This screening covered 11 crystals of space group R-3c. Their maximum atomic spin moment, volume per atom and formation energy were computed with PBEsol in VASP 6.6.1 and are collected in the table.

```json
[
  {"crystal": "NdAlO3", "max. spin moment of an atom (μB)": 2.833, "volume per atom (Å³)": 10.4, "formation energy (eV/atom)": -3.3703},
  {"crystal": "VF3", "max. spin moment of an atom (μB)": 1.876, "volume per atom (Å³)": 12.6, "formation energy (eV/atom)": -2.8676},
  {"crystal": "YFeO3", "max. spin moment of an atom (μB)": 2.399, "volume per atom (Å³)": 10.4, "formation energy (eV/atom)": -2.4661},
  {"crystal": "Sr3FeIrO6", "max. spin moment of an atom (μB)": 3.779, "volume per atom (Å³)": 13.2, "formation energy (eV/atom)": -2.1047},
  {"crystal": "Sr3CoIrO6", "max. spin moment of an atom (μB)": 2.613, "volume per atom (Å³)": 13.2, "formation energy (eV/atom)": -2.0049},
  {"crystal": "Sr3NiIrO6", "max. spin moment of an atom (μB)": 1.276, "volume per atom (Å³)": 13.2, "formation energy (eV/atom)": -1.9775},
  {"crystal": "InFeO3", "max. spin moment of an atom (μB)": 2.193, "volume per atom (Å³)": 10.2, "formation energy (eV/atom)": -1.3546},
  {"crystal": "Fe2O3", "max. spin moment of an atom (μB)": 0.939, "volume per atom (Å³)": 8.5, "formation energy (eV/atom)": -1.3201},
  {"crystal": "FeCO3", "max. spin moment of an atom (μB)": 3.587, "volume per atom (Å³)": 9.4, "formation energy (eV/atom)": -1.2337},
  {"crystal": "Cu2Br3", "max. spin moment of an atom (μB)": 0.173, "volume per atom (Å³)": 20.9, "formation energy (eV/atom)": -0.3787},
  {"crystal": "Mn2FeTe3", "max. spin moment of an atom (μB)": 2.952, "volume per atom (Å³)": 19.0, "formation energy (eV/atom)": 0.0092}
]
```

Fe2O3 and Cu2Br3 mark the lower and upper limits of the volume per atom, with 8.5 Å³ and 20.9 Å³ respectively. We see no consistent pattern linking formation energy to volume per atom among these crystals. For the other crystals the mean volume per atom is 17.5 Å³, whereas the 8 crystals that contain oxygen average 11.1 Å³.

A calculation of this type does not establish that a crystal can be made, and several of the crystals here exist only on paper.